Below are 8 crystals of space group I4mm with their formation energy and degree of spin polarisation near the Fermi level, calculated with PBE using CP2K.

```
crystal	formation energy (eV/atom)	degree of spin polarisation (%)
KLaCrO4	-2.344	100.00
NaLuVO4	-2.548	89.00
NaYVO4	-2.607	88.79
NaLaVO4	-2.613	88.59
KLaMoO4	-2.283	45.90
BaSrRhO4	-1.925	34.96
RuWO5	-1.404	21.93
Mn2Ag3Pd3	-0.168	6.07
```

On the whole, the degree of spin polarisation near the Fermi level drops as the formation energy rises, though not in every case. Compare KLaCrO4 and NaLaVO4. The formation energy is -2.344 eV/atom for KLaCrO4 and -2.613 eV/atom for NaLaVO4, so KLaCrO4 has the higher formation energy. Still, its degree of spin polarisation near the Fermi level of 100.00 % is higher than the 88.59 % of NaLaVO4.

In the table, 3 crystals contain vanadium. Their mean degree of spin polarisation near the Fermi level is 88.79 %, compared with 41.77 % for the rest. The highest degree of spin polarisation near the Fermi level belongs to KLaCrO4 (100.00 %), the lowest degree of spin polarisation near the Fermi level to Mn2Ag3Pd3 (6.07 %).